Summary of work function and mean nearest-neighbour distance across single layers

I've put the work function and mean nearest-neighbour distance of 14 single layers into the table below. The figures come from PBE calculations run in VASP.

| crystal | work function (eV) | mean nearest-neighbour distance (Å) |
|---|---|---|
| LaLu3Te12 | 4.8 | 3.097 |
| ZrTeSe | 4.9 | 2.771 |
| AlPd4RuI2 | 4.8 | 2.727 |
| Zr2Hf2Te4Se3S | 5.0 | 2.718 |
| TaIrTe4 | 4.4 | 2.713 |
| VTe2 | 4.6 | 2.708 |
| Hf3TeSe5 | 4.9 | 2.698 |
| HfTaSe4 | 4.9 | 2.630 |
| HfTiSe4 | 5.3 | 2.604 |
| HfTaSe2S2 | 5.0 | 2.539 |
| ZrTaSnS6 | 5.6 | 2.513 |
| WSn2S6 | 6.1 | 2.501 |
| Zr2VSe2S4 | 5.8 | 2.497 |
| Nb2Mo2Se3S5 | 5.7 | 2.463 |

Of all the crystals here, LaLu3Te12 has the largest mean nearest-neighbour distance (3.097 Å) and Nb2Mo2Se3S5 the smallest (2.463 Å). On the whole, crystals with a larger mean nearest-neighbour distance have a smaller work function, though not without exceptions. ZrTeSe has a larger mean nearest-neighbour distance than VTe2 (2.771 Å against 2.708 Å), but its work function, 4.9 eV, is larger than that of VTe2, 4.6 eV.